**Crystals that contain cobalt and their maximum atomic spin moments**

We calculated the maximum atomic spin moments of 6 crystals that contain cobalt with BLYP, using VASP, and the results are listed below. The geometries come from an earlier relaxation with r2SCAN. Unlike the other columns, the mean atomic mass is taken from the formula and not from the calculations.

| crystal | structure | mean atomic mass (u) | max. spin moment of an atom (μB) |
|---|---|---|---|
| FeCoRuGe | F-43m | 72 | 2.797 |
| FeCoRuGe | P3m1 | 72 | 2.854 |
| FeCo2Ge | Heusler | 62 | 2.738 |
| Al6Co3PtRu2 | P4/mmm | 61 | 0.299 |
| Fe2CoPt5 | I4/mmm | 143 | 3.046 |
| FeCoRuGe | R-3m | 72 | 2.852 |

If you compare pairs of crystals, the one with the larger maximum atomic spin moment mostly also has the higher mean atomic mass. Among these crystals, Fe2CoPt5 has the largest maximum atomic spin moment (3.046 μB) and Al6Co3PtRu2 the smallest (0.299 μB).